## Values of elastic constant C13 and volume per atom for crystals that contain carbon

With MACE-MPA-0 in MACE 0.3.16, the elastic constant C13 and volume per atom were calculated for 11 crystals that contain carbon, and the table collects the results.

| crystal | structure | C13 (GPa) | volume per atom (Å³) |
|---|---|---|---|
| HfHgCO | P3m1 | 87.10 | 16.728 |
| Mn3Zn2Cr3C2 | P4mm | 90.97 | 11.573 |
| HfTiCN | P3m1 | 100.00 | 11.131 |
| Hf2TiC2N | P-3m1 | 123.84 | 11.510 |
| Co4Ni4CN | P4/mmm | 131.89 | 10.164 |
| TaCrC2 | R-3m | 187.10 | 9.715 |
| TiNb3C2N2 | P-6m2 | 198.38 | 10.792 |
| Ta4NbMoC2N4 | P3m1 | 199.04 | 10.944 |
| Ti2NbCN2 | P-3m1 | 199.86 | 10.144 |
| Ni6BC2 | P-62m | 200.53 | 8.561 |
| TiNbWC3 | P3m1 | 238.99 | 10.613 |

As a tendency, crystals whose volume per atom is larger have a lower elastic constant C13. An exception is Ta4NbMoC2N4: its volume per atom is larger than that of Co4Ni4CN (10.944 Å³ against 10.164 Å³), yet its elastic constant C13 is higher (199.04 GPa against 131.89 GPa). Nearly equal in volume per atom (11.131 Å³ and 10.944 Å³), HfTiCN and Ta4NbMoC2N4 differ clearly in elastic constant C13 (100.00 GPa and 199.04 GPa). A mean volume per atom of 13.123 Å³ holds for the 3 crystals that contain hafnium, and one of 10.313 Å³ for the others. These calculations say nothing about whether all the crystals can be made. Some of them exist only on paper.